This table holds longitudinal speed of sound and formation energy of 11 crystals of space group P2_1/c, all worked out by calculation in MACE 0.3.16 with MACE-MPA-0.

\begin{tabular}{lrr}
\hline
crystal & longitudinal speed of sound (km/s) & formation energy (eV/atom) \\
\hline
SnPTe3 & 2.4 & -0.0531 \\
FeTeS & 4.8 & -0.0902 \\
ZnNiS4 & 5.5 & -0.2930 \\
TaRuS4 & 5.8 & -0.4975 \\
Sn2As2O7 & 3.1 & -1.4074 \\
SiAs2O7 & 6.9 & -1.6269 \\
TaRuO4 & 6.4 & -1.9634 \\
MgInPO5 & 4.8 & -2.3569 \\
Ca2GeO4 & 5.8 & -2.7091 \\
YNbO4 & 7.4 & -3.1737 \\
YTaO4 & 6.5 & -3.3705 \\
\hline
\end{tabular}

The lowest formation energy is that of YTaO4, -3.3705 eV/atom. The highest is that of SnPTe3, -0.0531 eV/atom. On the whole, the longitudinal speed of sound is lower where the formation energy is higher. TaRuS4 goes against this. Its formation energy is higher than that of MgInPO5 (-0.4975 eV/atom against -2.3569 eV/atom), yet its longitudinal speed of sound is higher (5.8 km/s against 4.8 km/s).